All values in the table come from r2SCAN calculations in VASP 6.6.1, and they cover the transverse speed of sound, formation energy and effective electron mass of 9 crystals that contain arsenic.

| crystal | transverse speed of sound (km/s) | formation energy (eV/atom) | electron mass (mₑ) |
|---|---|---|---|
| B2SbAs (P-4m2) | 4.36 | 0.18 | 0.3 |
| Al2AsP (R3m) | 3.97 | -0.68 | 0.3 |
| Al3GaSbAs2P (Pm) | 3.31 | -0.47 | 0.1 |
| Be2SiSnSbAs3 (P1) | 3.17 | -0.17 | 0.3 |
| Al2Ga2SbAs3 (Cmm2) | 3.02 | -0.43 | 0.1 |
| Al2GaSbAs2 (P3m1) | 3.01 | -0.41 | 0.1 |
| Ga2CdSiAs4 (I-42m) | 2.82 | -0.32 | 0.1 |
| GaInCdSiAs4 (I-4) | 2.63 | -0.31 | 0.1 |
| Al4Bi2SbAs (P-42m) | 2.47 | -0.18 | 0.1 |

Broadly speaking, a crystal with a higher transverse speed of sound also has a larger effective electron mass, but the pattern is not strict. Compare Al3GaSbAs2P with Be2SiSnSbAs3. The transverse speed of sound of Al3GaSbAs2P is higher (3.31 km/s against 3.17 km/s), and still its effective electron mass of 0.1 mₑ is smaller than that of Be2SiSnSbAs3, which is 0.3 mₑ. The highest transverse speed of sound belongs to B2SbAs (4.36 km/s), while Al4Bi2SbAs has the lowest (2.47 km/s). Averaged over the 5 crystals that contain gallium, the transverse speed of sound comes to 2.96 km/s. For the rest it is 3.49 km/s.